Transverse speed of sound, c-axis lattice thermal conductivity at 300 K, elastic constant C11 and Poisson's ratio of crystals of space group I-4

What follows is a table of 7 crystals of space group I-4 with their transverse speed of sound, c-axis lattice thermal conductivity at 300 K, elastic constant C11 and Poisson's ratio. None of the values is measured. All were calculated at the PET-OMAD-S level using UPET.

```
crystal    transverse speed of sound (km/s)  c-axis lattice thermal conductivity at 300 K (W/(m K))  C11 (GPa)  Poisson's ratio
BNO4                                   5.90                                                      75     264.34             0.16
MgAl2GeN4                              5.05                                                      75     252.83             0.26
BAsO4                                  3.51                                                      39     118.10             0.18
Si9Ge                                  4.31                                                      37     142.78             0.26
GaInB2N4                               4.83                                                      27     421.52             0.26
Si9Sn                                  3.89                                                      22     131.18             0.27
BPS4                                   3.52                                                      17      90.12             0.21
```

As a rule, though not a strict one, the crystals with a higher elastic constant C11 are also those with a higher transverse speed of sound. The tendency does not always hold. For BAsO4 the elastic constant C11 is 118.10 GPa, for BPS4 it is 90.12 GPa. The transverse speed of sound of BAsO4 is 3.51 km/s, which is lower than the 3.52 km/s of BPS4.